# Minimum direct gap, effective hole mass and mean nearest-neighbour distance of crystals that contain barium

This brief collects calculated values of minimum direct gap, effective hole mass and mean nearest-neighbour distance for 8 crystals that contain barium. All calculations were done with r2SCAN+rVV10 in the unnamed code.

```
crystal      structure  minimum direct gap (eV)  hole mass (mₑ)  mean nearest-neighbour distance (Å)
BaGeO3             R32                      1.8             2.0                               2.0529
Ba2TaAsO6        Fm-3m                      2.6             0.3                               2.1906
BaSrCa2Sb2O       I4mm                      0.9             0.3                               2.7944
BaSnS2          P2_1/c                      2.1             0.5                               2.6953
BaHfAl2O6          R32                      3.8             1.0                               1.9884
Ba2ZrGeO6         Amm2                      3.3             1.5                               2.0818
Ba2SrTi3O9       P-3m1                      2.4             1.2                               2.1380
Ba2Ti3PbO9       P-3m1                      2.5             0.8                               2.1433
```

On the whole, the effective hole mass and the mean nearest-neighbour distance move in opposite directions: a larger effective hole mass mostly goes with a smaller mean nearest-neighbour distance. One exception is Ba2ZrGeO6. Its effective hole mass of 1.5 mₑ is larger than the 1.0 mₑ of BaHfAl2O6, but its mean nearest-neighbour distance, 2.0818 Å, is larger than that of BaHfAl2O6, 1.9884 Å. Among these crystals, BaSrCa2Sb2O has the largest mean nearest-neighbour distance (2.7944 Å) and BaHfAl2O6 the smallest (1.9884 Å).

The calculations do not settle whether these crystals can all be made, and some are purely hypothetical.